Each of the 13 point defects in crystals that contain molybdenum below appears with its outward shift of the neighbours and maximum shift of a host atom, computed with MACE-MPA-0+D3(BJ) in MACE 0.3.16.

```
crystal      crystal structure                                                                                 defect  mean outward shift of neighbours (Å)  max. shift of a host atom (Å)
W3MoSe8                   Pmm2                                             Se vacancy (site 3 of 4), cell of 23 atoms                                 -0.18                          0.274
MoSeS                    P-6m2  Mo vacancy (next to 6 Se), +0.8% biaxial strain in the (0001) plane, cell of 23 atoms                                 -0.12                          0.127
WMoTe2S2                  P3m1                                                            W vacancy, cell of 23 atoms                                 -0.08                          0.202
MoSe2                 P6_3/mmc                                                           Se vacancy, cell of 23 atoms                                 -0.02                          0.044
Mo2TeSeS2                 P3m1                                                           Se vacancy, cell of 23 atoms                                 -0.02                          0.077
Mo4Te2Se3S3                 Pm                                      Te-on-Se antisite (site 3 of 3), cell of 24 atoms                                 -0.01                          0.062
Mo2TeSe2S               P2_1/m                                                            S vacancy, cell of 23 atoms                                 -0.01                          0.078
Mo4TeSe7                  P3m1                                      Te-on-Se antisite (site 1 of 7), cell of 36 atoms                                  0.02                          0.079
Mo4Te3Se4S                P3m1                                      Se-on-Te antisite (site 1 of 3), cell of 48 atoms                                  0.04                          0.067
Mo2TeSe3                  P3m1                                             Se vacancy (site 2 of 3), cell of 23 atoms                                  0.05                          0.095
WMo3Te2Se6                P3m1                                             Te vacancy (site 2 of 2), cell of 35 atoms                                  0.05                          0.049
Mo2Se3S                  P-6m2                                      Se-on-Mo antisite (site 2 of 3), cell of 36 atoms                                  0.11                          0.238
Mo4Te3SeS4                  Cm                             Te-on-Mo antisite (next to 4 S and 2 Te), cell of 24 atoms                                  0.18                          0.450
```

The maximum shift of a host atom ranges from 0.044 Å for the Se vacancy in MoSe2 to 0.450 Å for the Te-on-Mo antisite in Mo4Te3SeS4. The maximum shift of a host atom and the outward shift of the neighbours show no clear relation in this table.